### Table of electron affinity, minimum direct gap and ionisation energy for films that contain silicon

The table covers 9 films that contain silicon. Each row gives the electron affinity, minimum direct gap and ionisation energy as calculated with PBEsol+D3(BJ) in GPAW. All geometries come from an earlier relaxation with PBEsol.

```
crystal	crystal structure	film	electron affinity (eV)	minimum direct gap (eV)	ionisation energy (eV)
SiO2(0001)	P3_221	9.1 Å	4.28	3.909	8.135
Si3N4(0001)	P6_3/m	4.4 Å	4.59	1.409	5.880
Si3SnC4(11-20)	P3m1	8.0 Å	4.73	0.378	5.024
SnSiO4(100)	P-42_1m	6.7 Å	5.78	1.937	7.716
SiC(10-10)	P6_3mc	10.7 Å, H-capped	2.35	2.533	4.878
ZnSiN2(11-20)	P3m1	4.6 Å	4.48	1.163	5.647
ZnSiO3(100)	C2/m	17.6 Å	4.83	1.484	6.317
MgSiAs2(11-20)	P3m1	10.1 Å	4.30	0.417	4.714
Si2GeC(010)	Cm	3.4 Å	4.04	1.017	4.848
```

The extremes of the ionisation energy are SiO2(0001) at 8.135 eV and MgSiAs2(11-20) at 4.714 eV. There is a tendency for the ionisation energy to be higher where the minimum direct gap is larger. The trend breaks for SiC(10-10) and Si3N4(0001). Although SiC(10-10) has the larger minimum direct gap of the two (2.533 eV and 1.409 eV), its ionisation energy is lower, at 4.878 eV against 5.880 eV.